Change in volume per atom and maximum gap near the Fermi level of indium-doped crystals

For 11 indium-doped crystals, the change in volume per atom and maximum gap near the Fermi level were calculated with PBEsol using Quantum ESPRESSO 7.5, and the results are given below.

| crystal | crystal structure | defect | change in volume (%) | max. gap near the Fermi level (eV) |
|---|---|---|---|---|
| ZnHgS2 | P3m1 | In-doped, cell of 32 atoms | 0.43 | 0.23 |
| Sr2NiMoO6 | I4/m | In-doped, cell of 40 atoms | 2.98 | 0.42 |
| MgGeAs2 | I-42d | In-doped, cell of 32 atoms | 1.40 | 0.65 |
| MgZn2O3 | P3m1 | In-doped, cell of 36 atoms | 2.37 | 0.72 |
| SnC | I-4m2 | In-doped, −1.5% biaxial strain in the (001) plane, cell of 32 atoms | 0.16 | 0.82 |
| BP | zinc blende | In-doped, cell of 54 atoms | 3.61 | 0.82 |
| ZnCdSn2O6 | R3 | In-doped, cell of 40 atoms | 0.07 | 1.23 |
| Si3Ge3N8 | Imm2 | In-doped, cell of 28 atoms | 4.61 | 1.24 |
| SnPbF4 | C222_1 | In-doped, cell of 24 atoms | -0.97 | 1.27 |
| SiC | wurtzite | In-doped, cell of 36 atoms | 2.67 | 2.04 |
| MgO | wurtzite | In-doped, cell of 36 atoms | 2.79 | 2.78 |

Here the maximum gap near the Fermi level shows no consistent relation to the change in volume per atom.